Calculated volume per atom, lattice parameter c, minimum direct gap and lattice parameter b of crystals of space group Pm that contain nitrogen

Below are the volume per atom, lattice parameter c, minimum direct gap and lattice parameter b of 6 crystals of space group Pm that contain nitrogen. All values come from LDA calculations run in SIESTA 5.4.2.

\begin{tabular}{lrrrr}
\hline
crystal & volume per atom (Å³) & c (Å) & minimum direct gap (eV) & b (Å) \\
\hline
ZnAl2SnN4 & 11.7 & 5.5409 & 1.027 & 3.2194 \\
ZrSi2GeSn2N8 & 13.6 & 8.2903 & 1.561 & 3.1715 \\
Al3Ga2InN6 & 11.3 & 7.7766 & 2.158 & 3.1693 \\
Si3Sn3N8 & 13.0 & 8.0896 & 1.463 & 3.1240 \\
Si3Ge3N8 & 11.3 & 7.8152 & 3.635 & 2.9878 \\
AlGa2BN4 & 9.4 & 5.9949 & 2.624 & 2.9698 \\
\hline
\end{tabular}

Ranked by minimum direct gap, Si3Ge3N8 stands at the top with 3.635 eV and ZnAl2SnN4 at the bottom with 1.027 eV. As a rule, a larger minimum direct gap goes along with a smaller lattice parameter b in this table. Against this trend, ZrSi2GeSn2N8 has a larger minimum direct gap than Si3Sn3N8 (1.561 eV and 1.463 eV), but its lattice parameter b of 3.1715 Å is larger than the 3.1240 Å of Si3Sn3N8. Of the crystals listed, 3 contain tin. Their mean minimum direct gap is 1.350 eV, while the remaining ones average 2.806 eV.

Densities from LDA are usually slightly too high, since the volumes it gives are slightly smaller than measured.